Listed: mean nearest-neighbour distance and density of states near the Fermi level of 17 films that contain titanium. All values were calculated with PBE in GPAW 26.7.0.

| crystal | crystal structure | film | mean nearest-neighbour distance (Å) | DOS within 0.2 eV of the Fermi level (states/eV per atom) |
|---|---|---|---|---|
| TiPt(100) | Pmma | 4.6 Å | 2.63 | 1.56 |
| Ti2AlCu(110) | Pmmm | 4.7 Å | 2.60 | 1.37 |
| TiSi2(100) | Cmcm | 5.3 Å | 2.50 | 0.93 |
| TiAl(110) | P4/mmm | 10.0 Å | 2.79 | 0.91 |
| TiS(11-20) | WC type | 8.2 Å | 2.43 | 0.90 |
| TiAg2(0001) | – | 14 Å, Ti at the surface | 2.91 | 0.88 |
| TiSi(010) | – | 8 Å, Ti at the surface | 2.64 | 0.87 |
| TiTaGe2(010) | Amm2 | 9.1 Å | 2.66 | 0.83 |
| TiAl4Cu(100) | P4/nmm | 6.0 Å | 2.53 | 0.80 |
| ZrTiGe2(010) | Amm2 | 7.7 Å | 2.70 | 0.79 |
| TiSiGe(001) | P2/c | 6.1 Å | 2.52 | 0.71 |
| TiTaSi2(010) | – | 8 Å, Ta at the surface | 2.64 | 0.68 |
| TiAl4(001) | – | 10 Å, Al at the surface | 2.72 | 0.64 |
| TiGa6W(010) | C2/m | 7.6 Å | 2.64 | 0.63 |
| Ti3Al10Ag2(100) | – | 11 Å, Ag at the surface | 2.68 | 0.59 |
| TiPdSi2(100) | Pmn2_1 | 7.8 Å | 2.50 | 0.56 |
| TiSnTe4(110) | Imma | 8.5 Å | 2.75 | 0.39 |

The mean nearest-neighbour distance of TiAg2(0001), 2.91 Å, is the largest mean nearest-neighbour distance in the table. At the other end stands TiS(11-20) with 2.43 Å. Sorting by the mean nearest-neighbour distance gives no clear ordering of the density of states near the Fermi level. TiPt(100) and TiTaSi2(010) have nearly the same mean nearest-neighbour distance (2.63 Å and 2.64 Å) but clearly different densities of states near the Fermi level (1.56 states/eV per atom and 0.68 states/eV per atom).